**A worked example: formation energy and band gap in crystals that contain magnesium**

We calculated the formation energy and band gap of 19 crystals that contain magnesium with LDA, running the calculations in VASP 6.6.1. The table gathers the results. One column needs no calculation at all: the mean atomic mass comes straight from the formula.

| crystal | structure | formation energy (eV/atom) | mean atomic mass (u) | band gap (eV) |
|---|---|---|---|---|
| Mg4AlIn3 | R-3m | -0.07 | 59 | 0.000 |
| MgGa2As2 | Cmmm | 0.10 | 63 | 0.000 |
| Mg2VO4 | spinel | -2.91 | 23 | 0.000 |
| Mg3As2P4 | P-43m | -0.11 | 39 | 0.000 |
| Mg3GaN | Pm-3m | -0.53 | 31 | 0.000 |
| MgZn5S6 | P3m1 | -0.99 | 45 | 2.235 |
| MgPd3 | Cu3Au type | -0.48 | 86 | 0.000 |
| Mg2Cd | antifluorite | 0.01 | 54 | 0.000 |
| MgZnO2 | Fd-3m | -2.38 | 30 | 2.946 |
| Mg3Al3Cd | Cm | 0.01 | 38 | 0.000 |
| MgZn2S3 | P3m1 | -1.09 | 42 | 2.291 |
| MgCd4Te2S3 | I4mm | -0.57 | 83 | 0.000 |
| Mg3AlCd3 | Cm | -0.04 | 62 | 0.000 |
| Li6MgCl8 | Fm-3m | -2.04 | 23 | 6.085 |
| Mg3Ag5 | C222 | -0.22 | 77 | 0.000 |
| MgZnO2 | Imma | -2.38 | 30 | 1.994 |
| Mg2CdAu | Heusler | -0.39 | 89 | 0.000 |
| Mg3ZnC4N8 | R-3m | -0.69 | 19 | 2.323 |
| YMgGa | P-62m | -0.55 | 61 | 0.000 |

As a rough rule, crystals with a larger band gap tend to have a lower formation energy. Mg3ZnC4N8 and Mg2VO4 run against this tendency. Mg3ZnC4N8 has the larger band gap of the two (2.323 eV and 0.000 eV), while its formation energy is higher (-0.69 eV/atom and -2.91 eV/atom).

The 3 crystals that contain oxygen have a mean formation energy of -2.56 eV/atom. For the others the mean is -0.48 eV/atom. Scanning the formation energy column, you will find the largest value for MgGa2As2, at 0.10 eV/atom, and the smallest for Mg2VO4, at -2.91 eV/atom.